**Crystals that contain zinc, with calculated maximum zone-centre phonon frequency without LO shift, density, bulk modulus and shear modulus**

The following values of maximum zone-centre phonon frequency without LO shift, density, bulk modulus and shear modulus were obtained by calculation for 11 crystals that contain zinc. All calculations used PET-MAD-S 1.6 as implemented in UPET.

| crystal | structure | max. phonon at Γ, no LO shift (cm⁻¹) | density (g/cm³) | bulk modulus (GPa) | shear modulus (GPa) |
|---|---|---|---|---|---|
| MgZn4SeS4 | R3m | 391.93 | 3.934 | 68 | 30 |
| Rb2CaZnF6 | P4/mmm | 489.65 | 4.106 | 63 | 32 |
| MgZn2Cd3S6 | P3m1 | 400.42 | 4.132 | 63 | 20 |
| Zn3Cd2SeS4 | I-4m2 | 313.55 | 4.673 | 66 | 23 |
| Mg2Zn3CdTe6 | P3m1 | 294.57 | 4.970 | 40 | 17 |
| Zn3TeSe2 | P3m1 | 238.91 | 5.407 | 55 | 27 |
| Zn2SiGeN4 | Pc | 861.23 | 5.528 | 190 | 112 |
| Zn4Te3Se | P-43m | 189.09 | 5.561 | 49 | 25 |
| Zn3Cd3Te4Se2 | P3m1 | 219.69 | 5.603 | 44 | 17 |
| Zn3Cd4Te6Se | R3m | 195.45 | 5.638 | 42 | 18 |
| Y2Zn8InAg | Pmmm | 218.98 | 7.162 | 79 | 41 |

The mean shear modulus is 19 GPa among the 5 crystals that contain cadmium and 44 GPa among the remainder. In general, the bulk modulus is higher where the shear modulus is higher. One departure from this concerns Zn3TeSe2 and Zn3Cd2SeS4. Although the shear modulus of Zn3TeSe2 is higher, at 27 GPa against 23 GPa, its bulk modulus is lower, at 55 GPa against 66 GPa.